Computed mean nearest-neighbour distance, ionisation energy, band gap and electron affinity of films with (10-10) faces that contain selenium

This record gives calculated mean nearest-neighbour distance, ionisation energy, band gap and electron affinity for 15 films with (10-10) faces that contain selenium. The calculations were run in GPAW with PBEsol.

```
crystal,crystal structure,film,mean nearest-neighbour distance (Å),ionisation energy (eV),band gap (eV),electron affinity (eV)
Sn2PbSe2S(10-10),P-3m1,14.5 Å,2.78,4.507,0.2,4.28
Pb3Te2Se(10-10),P-3m1,7.7 Å,2.95,4.707,0.5,4.16
Pb6SeS5(10-10),P-3m1,10.9 Å,2.75,4.840,0.7,4.13
Al6SeC3S2(10-10),P31m,10.4 Å,2.02,4.844,1.5,3.31
Zn3TeSe2(10-10),–,"10 Å, Te at the surface",2.44,4.851,1.1,3.75
Zn4TeSe3(10-10),–,"14 Å, Te at the surface",2.44,4.876,1.0,3.88
CdPb2SeS2(10-10),P-3m1,10.7 Å,2.71,4.970,0.5,4.43
ZnBe3Cd2Te3Se3(10-10),P31m,18.3 Å,2.35,5.341,1.5,3.82
ZnHgSe2(10-10),P6_3mc,3.6 Å,2.42,5.395,1.0,4.42
Zn3SeS2(10-10),–,"10 Å, Se at the surface",2.31,5.477,1.8,3.68
CdSe(10-10),wurtzite,11.2 Å,2.58,5.688,1.1,4.57
Zn2TeSe(10-10),–,"7 Å, Se at the surface",2.44,5.717,1.8,3.87
ZnSe(10-10),wurtzite,3.5 Å,2.37,5.722,2.3,3.43
Zn4Se3S(10-10),–,"14 Å, S at the surface",2.36,5.777,1.7,4.10
MgZnSe2(10-10),P6_3mc,7.1 Å,2.41,5.913,1.6,4.33
```

Of all entries, Pb3Te2Se(10-10) had the largest mean nearest-neighbour distance (2.95 Å) and Al6SeC3S2(10-10) the smallest (2.02 Å). As a rule, where the band gap was larger, the mean nearest-neighbour distance was smaller. Against the tendency, Zn2TeSe(10-10) shows a larger band gap than Al6SeC3S2(10-10) (1.8 eV vs. 1.5 eV), while its mean nearest-neighbour distance is larger (2.44 Å vs. 2.02 Å).